## Calculated gap between filled and empty levels, outward shift of the neighbours and maximum shift of a host atom for point defects in crystals that contain cadmium

Below are the gap between filled and empty levels, outward shift of the neighbours and maximum shift of a host atom of 8 point defects in crystals that contain cadmium. Each value was computed with r2SCAN in VASP 6.6.1.

\begin{tabular}{lrrrrr}
\hline
crystal & crystal structure & defect & gap between filled and empty levels (eV) & mean outward shift of neighbours (Å) & max. shift of a host atom (Å) \\
\hline
ZnCdO2 & P3m1 & O vacancy (next to 3 Cd and 1 Zn), cell of 35 atoms & 1.2 & -0.2 & 0.336 \\
HgCdTe2 & P3m1 & Te vacancy (next to 1 Cd and 3 Hg), cell of 35 atoms & 0.4 & -0.4 & 0.857 \\
Cd3Hg3Se5S & P3m1 & S-on-Se antisite (site 1 of 5), cell of 36 atoms & 0.1 & -0.1 & 0.110 \\
CdHg3Te4 & P-43m & Cd vacancy, cell of 31 atoms & 0.0 & -0.3 & 0.262 \\
CdO & zinc blende & Cd vacancy, cell of 31 atoms & 0.0 & 0.2 & 0.232 \\
Cd2AsP3 & C2 & P vacancy (next to 2 P), cell of 23 atoms & 0.0 & -0.6 & 0.653 \\
ZnCdHgTe3 & P3m1 & Cd vacancy, cell of 23 atoms & 0.0 & -0.3 & 0.320 \\
Cd2SeS & P3m1 & Cd vacancy (next to 3 S and 1 Se), cell of 35 atoms & 0.0 & -0.1 & 0.233 \\
\hline
\end{tabular}

In most of the table, where the outward shift of the neighbours is larger, the maximum shift of a host atom is smaller. The tendency does not hold for the O vacancy in ZnCdO2 and the Cd vacancy in CdHg3Te4. The outward shift of the neighbours of the O vacancy in ZnCdO2, -0.2 Å, is larger than that of the Cd vacancy in CdHg3Te4, -0.3 Å, but its maximum shift of a host atom, 0.336 Å, is larger than the 0.262 Å of the Cd vacancy in CdHg3Te4.